## Computed values for crystals of space group R3: band gaps

Calculations with LDA in SIESTA give the band gaps of the 13 crystals of space group R3 listed in the table below. All crystal structures were first relaxed with a different method, namely PBEsol, and then used in these calculations. One column stands apart: the mean atomic mass is fixed by the formula and is not a result of the calculations.

```
crystal     mean atomic mass (u)  band gap (eV)
ScIn3O6                     48.5            2.1
Ti2MnPbO6                   45.4            1.2
Na2NbBiO6                   44.4            1.4
MnCo3Si4                    43.0            0.0
ScTiAlBiO6                  42.5            0.0
Na2TaNbO6                   41.6            2.5
Y2AlN3                      41.1            2.5
CdPO3                       38.3            1.3
InFe3O6                     37.8            0.3
ScGa3O6                     35.0            3.2
AlGa3O6                     33.2            3.3
Sc3GaO6                     30.1            4.2
ScAl3O6                     22.2            5.1
```

- Along the series ScAl3O6 5.1 eV, ScGa3O6 3.2 eV, ScIn3O6 2.1 eV, in which a single element moves down its group, the band gap goes down with every step.
- On the whole, the band gap is smaller where the mean atomic mass is higher. This is a tendency, not a strict law.
- One departure from the rule is found in ScIn3O6, whose mean atomic mass of 48.5 u is higher than the 42.5 u of ScTiAlBiO6, while its band gap of 2.1 eV is larger than the 0.0 eV of ScTiAlBiO6.
- Among the 3 crystals that contain gallium, the mean band gap is 3.6 eV. The remaining crystals have a mean of 1.6 eV.